Films that contain oxygen compared by work function and density of states near the Fermi level

Here we compare 17 films that contain oxygen by their work function and density of states near the Fermi level. All values come from calculations with PBE in SIESTA. We use crystal structures that PBEsol relaxed beforehand.

```
crystal          crystal structure    film  work function (eV)  DOS within 0.2 eV of the Fermi level (states/eV per atom)
Co3Pd2PtO6(100)               C2/m   4.9 Å               4.643                                                       1.03
Ti2CO(10-10)                  R-3m   3.5 Å               2.650                                                       0.63
PtRhO4(010)                   Cmmm  12.8 Å               6.546                                                       0.61
IrO2(110)                     Pa-3   6.9 Å               5.064                                                       0.60
Fe2CoO3(001)                I4/mmm  12.6 Å               3.746                                                       0.58
LaTiO3(001)                   Pnma   5.5 Å               2.209                                                       0.54
CoPdO2(11-20)                 R-3m   8.4 Å               4.481                                                       0.52
AgO(101)                  P4_2/mmc  11.1 Å               5.379                                                       0.50
TiIrO4(010)                   Cmmm   9.7 Å               5.679                                                       0.50
Y2CO(10-10)                   R-3m   6.0 Å               2.792                                                       0.47
Ti3O5(001)                    Cmcm   9.9 Å               3.001                                                       0.46
Hf2CO(10-10)                  R-3m   4.7 Å               3.411                                                       0.44
NbVO4(100)                   I-4m2   3.9 Å               4.517                                                       0.43
VO2(001)                    rutile   7.0 Å               4.518                                                       0.43
IrWO5(010)                    Amm2   5.9 Å               5.172                                                       0.40
NbO2(001)                     C2/m  18.9 Å               2.549                                                       0.38
Ca2CuCl2O2(100)             I4/mmm   7.7 Å               4.992                                                       0.32
```

The data give no clear link between the density of states near the Fermi level and the work function. The density of states near the Fermi level ranges from 0.32 states/eV per atom for Ca2CuCl2O2(100) to 1.03 states/eV per atom for Co3Pd2PtO6(100). The mean density of states near the Fermi level is 0.71 states/eV per atom among the 3 crystals that contain cobalt, compared with 0.48 states/eV per atom among the others.